Here are 6 films that contain palladium with their mean nearest-neighbour distance, work function and surface energy. Every value comes from an r2SCAN+D3(BJ)-ATM calculation in the unnamed plane-wave code.

| crystal | crystal structure | film | mean nearest-neighbour distance (Å) | work function (eV) | surface energy (J/m²) |
|---|---|---|---|---|---|
| CuPd3Sn4(10-10) | P-3m1 | 3.6 Å | 2.564 | 4.526 | 1.1 |
| PdGe(001) | Pnma | 12.4 Å | 2.488 | 4.571 | 1.6 |
| ZrPd7As2(100) | I4/mmm | 4.0 Å | 2.520 | 4.591 | 1.6 |
| Pd4Mo(10-11) | R-3m | 4.7 Å | 2.591 | 4.806 | 2.1 |
| PdPt(101) | P4/mmm | 9.0 Å | 2.724 | 5.465 | 1.9 |
| PdPt2(110) | I4/mmm | 9.8 Å | 2.732 | 5.469 | 2.2 |

The surface energy spans from CuPd3Sn4(10-10), at 1.1 J/m², to PdPt2(110), at 2.2 J/m². Sort by work function and the surface energy mostly climbs along, though a few crystals step out of line. Compare PdPt(101) and Pd4Mo(10-11). The work function of PdPt(101) is larger (5.465 eV against 4.806 eV), but its surface energy is lower (1.9 J/m² against 2.1 J/m²).